Table of density and volume per atom for crystals of space group P4/mmm

This table holds calculated density and volume per atom for 16 crystals of space group P4/mmm. The method is PET-MAD-S 1.6, the program UPET. Mean atomic masses are taken from the formulas, not from the calculations.

<table>
<tr><th>crystal</th><th>density (g/cm³)</th><th>volume per atom (Å³)</th><th>mean atomic mass (u)</th></tr>
<tr><td>AlTlBi2</td><td>9.5</td><td>28.476</td><td>162</td></tr>
<tr><td>AuSn3</td><td>8.7</td><td>26.268</td><td>138</td></tr>
<tr><td>InCuAgAu</td><td>11.8</td><td>16.935</td><td>121</td></tr>
<tr><td>AlPb</td><td>8.0</td><td>24.288</td><td>117</td></tr>
<tr><td>TiTa</td><td>10.7</td><td>17.675</td><td>114</td></tr>
<tr><td>Sn2TeSe</td><td>6.1</td><td>30.064</td><td>111</td></tr>
<tr><td>TaAl</td><td>10.5</td><td>16.463</td><td>104</td></tr>
<tr><td>Sn2TeS</td><td>5.7</td><td>28.894</td><td>99</td></tr>
<tr><td>SrSnSe2</td><td>5.2</td><td>29.123</td><td>91</td></tr>
<tr><td>Sr6SnPbO2</td><td>5.3</td><td>27.496</td><td>88</td></tr>
<tr><td>TaAl4W</td><td>8.5</td><td>15.467</td><td>79</td></tr>
<tr><td>InP</td><td>5.6</td><td>21.706</td><td>73</td></tr>
<tr><td>K2PdBr4</td><td>3.5</td><td>33.942</td><td>72</td></tr>
<tr><td>Ag2ClF</td><td>6.2</td><td>18.220</td><td>68</td></tr>
<tr><td>Rb5PCl2</td><td>2.0</td><td>55.537</td><td>66</td></tr>
<tr><td>Na2AlTlCl6</td><td>2.7</td><td>30.063</td><td>49</td></tr>
</table>

The volume per atom ranges from 15.467 Å³ for TaAl4W to 55.537 Å³ for Rb5PCl2. Volume per atom and density tend to move in opposite directions, a larger volume per atom mostly paired with a lower density. Compare AlTlBi2 with InP: volume per atom 28.476 Å³ against 21.706 Å³, density 9.5 g/cm³ against 5.6 g/cm³. The volume per atom of AlTlBi2 is larger, and still its density is higher. Mean atomic mass explains the result: 162 u for AlTlBi2 and 73 u for InP. Since density is this mass over the volume per atom, AlTlBi2 is denser despite its larger volume per atom. The mean volume per atom is 16.535 Å³ among the 3 crystals that contain tantalum and 28.539 Å³ among the rest.